For 17 crystals of two elements, this entry gives density of states near the Fermi level and Fermi velocity as obtained from r2SCAN+rVV10 calculations in VASP. The geometries used here come from an earlier relaxation with r2SCAN. Only the formula is needed for the mean atomic mass, which is therefore not a result of the calculations.

| crystal | structure | DOS within 0.2 eV of the Fermi level (states/eV per atom) | mean atomic mass (u) | mean Fermi velocity (×10⁵ m/s) |
|---|---|---|---|---|
| Al2Cu | antifluorite | 0.269 | 39.17 | 11.8 |
| LiZr | P4/nmm | 0.601 | 49.08 | 3.0 |
| ZrSi2 | fluorite | 0.873 | 49.13 | 4.9 |
| ZrSi | Cmmm | 0.406 | 59.65 | 4.8 |
| MoP | WC type | 0.376 | 63.46 | 6.4 |
| CoAs | NiAs type | 0.591 | 66.93 | 5.1 |
| NiSe | NiAs type | 0.637 | 68.83 | 4.1 |
| TiMo | R-3m | 1.152 | 71.91 | 4.3 |
| TiMo | Cmmm | 1.122 | 71.91 | 4.6 |
| SiSn | CsCl type | 0.513 | 73.40 | 14.8 |
| TiPd | Pmma | 1.045 | 77.14 | 3.2 |
| RhGe | wurtzite | 0.469 | 87.77 | 6.8 |
| TaC | zinc blende | 0.319 | 96.48 | 7.6 |
| RhRu | C2/m | 1.102 | 101.99 | 4.3 |
| Ga2Au | antifluorite | 0.293 | 112.14 | 11.6 |
| Nb3W | R-3m | 1.092 | 115.64 | 5.7 |
| ZrTl | P4/nmm | 1.037 | 147.80 | 3.4 |

SiSn shows the highest Fermi velocity in the table (14.8 ×10⁵ m/s), while LiZr shows the lowest (3.0 ×10⁵ m/s). A higher Fermi velocity goes, on the whole, with a lower density of states near the Fermi level. TiMo (Cmmm) runs against this tendency: its Fermi velocity of 4.6 ×10⁵ m/s is higher than that of LiZr (3.0 ×10⁵ m/s), yet its density of states near the Fermi level, 1.122 states/eV per atom, is higher than the 0.601 states/eV per atom of LiZr.